### Calculated formation energy and longitudinal speed of sound of crystals of three elements

We calculated the formation energy and longitudinal speed of sound of 13 crystals of three elements with HSE06, using the unnamed plane-wave code, and collected the results in the table below.

| crystal | structure | formation energy (eV/atom) | longitudinal speed of sound (km/s) |
|---|---|---|---|
| LuTaO4 | Cmc2_1 | -3.269 | 4.862 |
| LuSiO | R-3m | -2.234 | 5.377 |
| CdSnO3 | R3c | -1.435 | 6.178 |
| InIrO4 | I4_1md | -0.914 | 5.965 |
| TaVB4 | Pmma | -0.734 | 8.411 |
| LaZnSi | P6_3/mmc | -0.717 | 5.349 |
| Cd3PbS4 | Pm-3m | -0.567 | 4.253 |
| VPdPt | Pmmm | -0.502 | 5.234 |
| TaRuGe | P-6m2 | -0.489 | 5.415 |
| Al3InSe4 | Pm-3m | -0.412 | 4.517 |
| Al8CoNi3 | Pm-3m | -0.378 | 6.676 |
| Ga2SiS | I-42d | -0.322 | 5.639 |
| Pt2WMo | P4/mmm | -0.236 | 5.393 |

Of all entries, Pt2WMo has the highest formation energy (-0.236 eV/atom) and LuTaO4 the lowest formation energy (-3.269 eV/atom). Knowing the formation energy of a crystal in this table says little about its longitudinal speed of sound.